### Work function and density of states near the Fermi level of films that contain tantalum from calculation

For 9 films that contain tantalum, the work function and density of states near the Fermi level given below were calculated with PBE using GPAW 26.7.0.

| crystal | crystal structure | film | work function (eV) | DOS within 0.2 eV of the Fermi level (states/eV per atom) |
|---|---|---|---|---|
| TaNbSe3(010) | P2_1/m | 3.4 Å | 4.6 | 0.771 |
| Ta2Al3Ni3(100) | – | 8 Å, Ni at the surface | 4.4 | 0.924 |
| TaSi2(0001) | P6_222 | 15.4 Å | 4.2 | 0.629 |
| TiTaSi4(110) | F222 | 8.3 Å | 4.2 | 0.555 |
| TaVC2(11-20) | – | 9 Å, V at the surface | 4.1 | 0.474 |
| Ta6Zn2Ga7(100) | – | 10 Å, Zn at the surface | 4.1 | 0.509 |
| TiTa4WC6(010) | C2/m | 14.1 Å | 4.0 | 0.401 |
| Ta2VC3(001) | Immm | 9.3 Å | 3.9 | 0.543 |
| HfTaSi4(001) | – | 9 Å, Hf at the surface | 3.7 | 0.521 |

Crystals with a higher density of states near the Fermi level mostly have a larger work function as well. For Ta2VC3(001) and TaVC2(11-20), the density of states near the Fermi level is 0.543 states/eV per atom and 0.474 states/eV per atom, and the work function is 3.9 eV and 4.1 eV. Here the crystal with the higher density of states near the Fermi level has the smaller work function, against the tendency. Another exception is HfTaSi4(001) compared with TiTa4WC6(010). Although HfTaSi4(001) has the higher density of states near the Fermi level, 0.521 states/eV per atom against 0.401 states/eV per atom for TiTa4WC6(010), it has a smaller work function: 3.7 eV against 4.0 eV. The work function ranges from 3.7 eV for HfTaSi4(001) to 4.6 eV for TaNbSe3(010).